Crystals of space group R3m, density of states near the Fermi level and mean nearest-neighbour distance

Table of density of states near the Fermi level and mean nearest-neighbour distance, calculated with PBE in VASP 6.6.1, covering 16 crystals of space group R3m. The column of mean atomic mass was worked out from the formulae, not calculated.

| crystal | DOS within 0.2 eV of the Fermi level (states/eV per atom) | mean nearest-neighbour distance (Å) | mean atomic mass (u) |
|---|---|---|---|
| LiTiO2 | 0.403 | 2.0694 | 21.70 |
| ScTiCN | 0.112 | 2.1813 | 29.71 |
| TiNbCN | 0.356 | 2.1652 | 41.70 |
| TiMoCN | 0.401 | 2.1282 | 42.46 |
| Al2NiCu | 0.467 | 2.4981 | 44.05 |
| AlCuSeO | 0.139 | 2.0386 | 46.37 |
| SiGe5C2 | 0.077 | 2.1549 | 51.91 |
| Si5Ge2Pb | 0.108 | 2.4194 | 61.61 |
| Si3Ge4Sn | 0.054 | 2.4470 | 61.69 |
| CoNiPt2Si2 | 0.350 | 2.3083 | 93.99 |
| LuAuPF | 0.289 | 2.3972 | 105.48 |
| In3Pd3Sn2 | 0.393 | 2.8190 | 112.64 |
| AgPtRh3 | 1.535 | 2.7114 | 122.34 |
| CuBiTe2 | 0.300 | 2.7466 | 131.93 |
| HgPbBiAs | 0.495 | 2.7770 | 172.92 |
| GeSnPb8 | 0.297 | 2.9478 | 184.89 |

The largest mean nearest-neighbour distance in the table is that of GeSnPb8 (2.9478 Å), the smallest that of AlCuSeO (2.0386 Å). On the whole, crystals with a larger mean nearest-neighbour distance also have a higher mean atomic mass, though not without exception. ScTiCN goes against this: its mean nearest-neighbour distance is larger than that of AlCuSeO (2.1813 Å against 2.0386 Å), yet its mean atomic mass of 29.71 u is lower than the 46.37 u of AlCuSeO. Al2NiCu and CoNiPt2Si2 also go against the trend. Al2NiCu has the larger mean nearest-neighbour distance (2.4981 Å against 2.3083 Å), yet its mean atomic mass is lower (44.05 u against 93.99 u).